Table of maximum zone-centre phonon frequency without LO shift, minimum optical phonon frequency and mean nearest-neighbour distance for crystals of space group Cmmm

The table lists maximum zone-centre phonon frequency without LO shift, minimum optical phonon frequency and mean nearest-neighbour distance for 15 crystals of space group Cmmm. I calculated every value with PET-OMat-S, running UPET.

```json
[
  {"crystal": "TiAl3", "max. phonon at Γ, no LO shift (cm⁻¹)": 368.02, "min. optical phonon at Γ (cm⁻¹)": 164, "mean nearest-neighbour distance (Å)": 2.73},
  {"crystal": "MnNi7", "max. phonon at Γ, no LO shift (cm⁻¹)": 282.93, "min. optical phonon at Γ (cm⁻¹)": 148, "mean nearest-neighbour distance (Å)": 2.48},
  {"crystal": "ZrSiO4", "max. phonon at Γ, no LO shift (cm⁻¹)": 815.83, "min. optical phonon at Γ (cm⁻¹)": 140, "mean nearest-neighbour distance (Å)": 1.86},
  {"crystal": "AgMo", "max. phonon at Γ, no LO shift (cm⁻¹)": 197.98, "min. optical phonon at Γ (cm⁻¹)": 117, "mean nearest-neighbour distance (Å)": 2.66},
  {"crystal": "YSc2InN4", "max. phonon at Γ, no LO shift (cm⁻¹)": 598.77, "min. optical phonon at Γ (cm⁻¹)": 113, "mean nearest-neighbour distance (Å)": 2.33},
  {"crystal": "MnNi9Pt2", "max. phonon at Γ, no LO shift (cm⁻¹)": 264.45, "min. optical phonon at Γ (cm⁻¹)": 79, "mean nearest-neighbour distance (Å)": 2.52},
  {"crystal": "Al2GaNi2Pt", "max. phonon at Γ, no LO shift (cm⁻¹)": 343.85, "min. optical phonon at Γ (cm⁻¹)": 73, "mean nearest-neighbour distance (Å)": 2.52},
  {"crystal": "GdGa2Cu", "max. phonon at Γ, no LO shift (cm⁻¹)": 245.73, "min. optical phonon at Γ (cm⁻¹)": 64, "mean nearest-neighbour distance (Å)": 2.61},
  {"crystal": "Ni3PdSi8", "max. phonon at Γ, no LO shift (cm⁻¹)": 360.88, "min. optical phonon at Γ (cm⁻¹)": 56, "mean nearest-neighbour distance (Å)": 2.37},
  {"crystal": "HfTaCo4Si4", "max. phonon at Γ, no LO shift (cm⁻¹)": 522.08, "min. optical phonon at Γ (cm⁻¹)": 53, "mean nearest-neighbour distance (Å)": 2.35},
  {"crystal": "CaCoF4", "max. phonon at Γ, no LO shift (cm⁻¹)": 454.68, "min. optical phonon at Γ (cm⁻¹)": 35, "mean nearest-neighbour distance (Å)": 2.09},
  {"crystal": "CrPbO4", "max. phonon at Γ, no LO shift (cm⁻¹)": 655.59, "min. optical phonon at Γ (cm⁻¹)": 26, "mean nearest-neighbour distance (Å)": 1.98},
  {"crystal": "TiMoN", "max. phonon at Γ, no LO shift (cm⁻¹)": 677.53, "min. optical phonon at Γ (cm⁻¹)": -80, "mean nearest-neighbour distance (Å)": 2.02},
  {"crystal": "NiCuF4", "max. phonon at Γ, no LO shift (cm⁻¹)": 482.15, "min. optical phonon at Γ (cm⁻¹)": -206, "mean nearest-neighbour distance (Å)": 1.97},
  {"crystal": "HfTi2WO8", "max. phonon at Γ, no LO shift (cm⁻¹)": 732.87, "min. optical phonon at Γ (cm⁻¹)": -289, "mean nearest-neighbour distance (Å)": 2.00}
]
```

Looking at mean nearest-neighbour distance, TiAl3 comes out highest at 2.73 Å and ZrSiO4 lowest at 1.86 Å. Broadly speaking, a crystal with a higher maximum zone-centre phonon frequency without LO shift has a smaller mean nearest-neighbour distance, but the pattern is not strict. TiAl3 and MnNi9Pt2 go the other way. The maximum zone-centre phonon frequency without LO shift is 368.02 cm⁻¹ for TiAl3 and 264.45 cm⁻¹ for MnNi9Pt2, so higher for TiAl3, but the mean nearest-neighbour distance of TiAl3 is larger, 2.73 Å against 2.52 Å. You will see some negative values among the phonon frequencies. Those are imaginary frequencies, and they mean the structure isn't stable in this form.